# Calculated maximum atomic spin moment and work function, films that contain iron

Below are maximum atomic spin moment and work function for 13 films that contain iron. All numbers come from our own PBEsol calculations in Quantum ESPRESSO 7.5.

| crystal | crystal structure | film | max. spin moment of an atom (μB) | work function (eV) |
|---|---|---|---|---|
| FeNiB(010) | Ima2 | 10.0 Å | 2.484 | 4.033 |
| AlFe2Co(110) | P4/mmm | 5.8 Å | 2.510 | 4.761 |
| FeCo2Ru(010) | – | 8 Å, Ru at the surface | 2.611 | 5.185 |
| Fe3Ni(111) | Cu3Au type | 10.0 Å | 2.654 | 5.122 |
| FeNi4(100) | – | 7 Å, Ni at the surface | 2.761 | 4.914 |
| AlFeCoNi(110) | P4mm | 8.1 Å | 2.845 | 4.793 |
| Fe3Pt(111) | Cu3Au type | 6.4 Å | 2.852 | 5.019 |
| FeCo4(110) | I4/mmm | 3.5 Å | 2.858 | 4.747 |
| Fe2CoPt(110) | Pmmm | 4.2 Å | 2.940 | 4.924 |
| Fe2Ni3Ru(110) | P4/mmm | 5.3 Å | 2.946 | 4.790 |
| FeNi4Pd2(100) | C2/m | 12.7 Å | 3.008 | 4.778 |
| Mn2Fe13(111) | – | 12 Å, Mn at the surface | 3.248 | 3.964 |
| MnFeNi2(110) | Pmmm | 6.0 Å | 3.356 | 4.860 |

In this table the work function and the maximum atomic spin moment show no clear relation. For the work function, FeCo2Ru(010) leads the table with 5.185 eV, and Mn2Fe13(111) comes last with 3.964 eV.